Crystals of space group P-1: band gaps

Using PBE+D3(BJ) in GPAW 26.7.0, we obtained the band gaps of 14 crystals of space group P-1. The table shows them. The column for mean atomic mass is derived from the formula rather than calculated.

```
crystal     band gap (eV)  mean atomic mass (u)
TeI                  0.53                 127.2
InSbTe3              0.00                 123.9
ReWSe4               0.00                 114.3
Sb4Te3Se3            0.00                 110.7
In2SeS               0.71                  85.2
ZrBr2Cl2             2.90                  64.4
AgSbCl4              0.00                  61.9
BiPF10               1.98                  35.8
AgSiF6               0.00                  31.2
SbPF10               4.16                  28.6
V2O5                 1.81                  26.0
AsPF10               4.05                  24.7
NaH4C3N3O4           4.61                  11.3
NaBH8O7              4.04                   9.1
```

- A trend links the two properties. When the mean atomic mass is higher, the band gap is usually smaller.
- Compare In2SeS with AgSiF6. The mean atomic mass of In2SeS is higher, at 85.2 u against 31.2 u. But its band gap is larger, at 0.71 eV against 0.00 eV.
- In the series AsPF10 4.05 eV, SbPF10 4.16 eV, BiPF10 1.98 eV, one element moves down its group. The band gap does not change in one direction.